Calculated density, band gap and formation energy in crystals that contain caesium

Calculations with LDA in VASP 6.6.1 gave density, band gap and formation energy for 10 crystals that contain caesium. The table collects the results. The mean atomic mass is not a calculated result. It follows from the formula.

| crystal | structure | density (g/cm³) | band gap (eV) | formation energy (eV/atom) | mean atomic mass (u) |
|---|---|---|---|---|---|
| Cs2Hg2Sb2Se3S3 | Cm | 6.0 | 0.911 | -0.5676 | 103.6 |
| Cs2Hg2Sb2SeS5 | Cm | 5.7 | 1.060 | -0.5973 | 95.8 |
| CsCdI2Br | Fmmm | 5.4 | 1.059 | -1.2950 | 115.8 |
| Cs2MgAsI | Ima2 | 4.1 | 1.045 | -0.9450 | 98.4 |
| Cs2LiBiCl6 | P4/mmm | 4.0 | 1.245 | -1.7238 | 69.4 |
| CsRbIn2BrCl5 | Imm2 | 3.8 | 0.740 | -1.5661 | 70.5 |
| CsRbAl2BrCl5 | Imm2 | 3.3 | 1.298 | -1.6753 | 52.9 |
| Cs5SeCl3 | P-62m | 2.9 | 0.783 | -1.5726 | 94.4 |
| Cs4BaNa7 | P-3m1 | 2.3 | 0.000 | 0.0231 | 69.2 |
| CsK4 | C2/m | 1.4 | 0.000 | 0.0063 | 57.9 |

In most pairs of crystals, the one with the higher density also has the higher mean atomic mass. One exception is Cs2LiBiCl6. Its density of 4.0 g/cm³ exceeds the 2.9 g/cm³ of Cs5SeCl3. Its mean atomic mass, 69.4 u, is nevertheless lower than the 94.4 u of Cs5SeCl3. Density is mean atomic mass over volume per atom. The atoms of Cs5SeCl3 are heavier than those of Cs2LiBiCl6. They also take up more room, 53.99 Å³ against 28.76 Å³. The larger volume makes Cs5SeCl3 the less dense of the two.